We calculated the densities of states near the Fermi level of 15 crystals of space group P2/m with LDA, running the calculations in VASP 6.6.1. The table gathers the results. The structures used here were relaxed beforehand with PBE, another method. One column needs no calculation at all: the mean atomic mass comes straight from the formula.

```
crystal    mean atomic mass (u)  DOS within 0.2 eV of the Fermi level (states/eV per atom)
Al2Co                        38                                                      0.538
Al5Cd                        41                                                      0.394
Ti3Al2Cu                     44                                                      1.079
Ti4Si3Ge                     44                                                      0.546
HfTi2VN4                     48                                                      0.529
NbCrMo2N4                    49                                                      0.554
Al3Cu5                       50                                                      0.236
ZrHfTi2N4                    53                                                      0.405
HfTi2NbN4                    53                                                      0.434
MnFe2Co                      56                                                      1.568
Co3Cu5                       62                                                      0.861
LiSn                         63                                                      0.290
HfTi2TaN4                    64                                                      0.432
WMo3N4                       66                                                      0.446
Cu5Pt3                      113                                                      0.558
```

Start by finding the ends of the range. MnFe2Co has the highest density of states near the Fermi level in the table, 1.568 states/eV per atom, and Al3Cu5 has the lowest density of states near the Fermi level, 0.236 states/eV per atom. For density of states near the Fermi level and mean atomic mass, this table shows no clear relation. Splitting the table helps here. Crystals that contain cobalt, 3 in all, average 0.989 states/eV per atom in density of states near the Fermi level, and the rest average 0.492 states/eV per atom.